The table lists the band gaps of 11 crystals of space group R3 that contain oxygen, calculated with PBE in VASP. The crystal structures come from an earlier relaxation with PBEsol. The calculations do not produce the mean atomic mass. It follows from the formula.

```
crystal     band gap (eV)  mean atomic mass (u)
HfZn2SiO6           3.554                 43.33
AlGa2InO6           2.735                 37.72
LaY3O6              4.292                 50.16
WGe3Pb3O12          3.640                 63.96
ScGa2InO6           2.932                 39.52
Li7TaO6             4.512                 23.25
LaSc2RuO6           0.000                 42.59
ScGaIn2O6           2.526                 44.03
TiGa3O6             0.000                 35.30
Ce2SnPbO6           1.226                 70.21
Mg2TiSnO6           3.170                 31.12
```

We find no clear pattern between the band gap and the mean atomic mass in these crystals.